**Computed elastic constant C12 and density for crystals of space group R3m that contain arsenic**

Below are elastic constant C12 and density of 15 crystals of space group R3m that contain arsenic, calculated with MACE-MPA-0 using MACE. The mean atomic mass needs no calculation, just the formula.

<table>
<tr><th>crystal</th><th>C12 (GPa)</th><th>mean atomic mass (u)</th><th>density (g/cm³)</th></tr>
<tr><td>InAgAsCl</td><td>25.86</td><td>83</td><td>4.8</td></tr>
<tr><td>Ga5AsP4</td><td>51.53</td><td>55</td><td>4.2</td></tr>
<tr><td>Al4Bi3AsO12</td><td>95.23</td><td>50</td><td>7.1</td></tr>
<tr><td>Ga2In5As7</td><td>37.43</td><td>88</td><td>5.2</td></tr>
<tr><td>Ga2AsP</td><td>48.31</td><td>61</td><td>4.6</td></tr>
<tr><td>Al2In3As2P3</td><td>51.64</td><td>64</td><td>4.2</td></tr>
<tr><td>BSbAsP</td><td>42.59</td><td>60</td><td>4.8</td></tr>
<tr><td>Ga2In3As2P3</td><td>41.68</td><td>73</td><td>4.7</td></tr>
<tr><td>GaAsO3</td><td>105.48</td><td>39</td><td>4.8</td></tr>
<tr><td>Y2Ni3AsCl</td><td>70.07</td><td>66</td><td>6.1</td></tr>
<tr><td>Al4Ga3As3P4</td><td>59.36</td><td>48</td><td>3.6</td></tr>
<tr><td>Al3B2Sb2As3</td><td>54.75</td><td>57</td><td>4.4</td></tr>
<tr><td>ZnSnAsP</td><td>47.90</td><td>72</td><td>4.8</td></tr>
<tr><td>Al4SbAs2N</td><td>98.24</td><td>49</td><td>3.8</td></tr>
<tr><td>ZnIrAs2</td><td>45.13</td><td>102</td><td>7.6</td></tr>
</table>

Crystals with a higher elastic constant C12 mostly have a lower mean atomic mass. Y2Ni3AsCl breaks the pattern relative to Ga5AsP4, with a higher elastic constant C12 (70.07 GPa vs 51.53 GPa) but a higher mean atomic mass (66 u vs 55 u). The elastic constant C12 averages 39.15 GPa over the 4 crystals that contain indium and 65.33 GPa over the rest. The elastic constant C12 ranges from 25.86 GPa for InAgAsCl to 105.48 GPa for GaAsO3.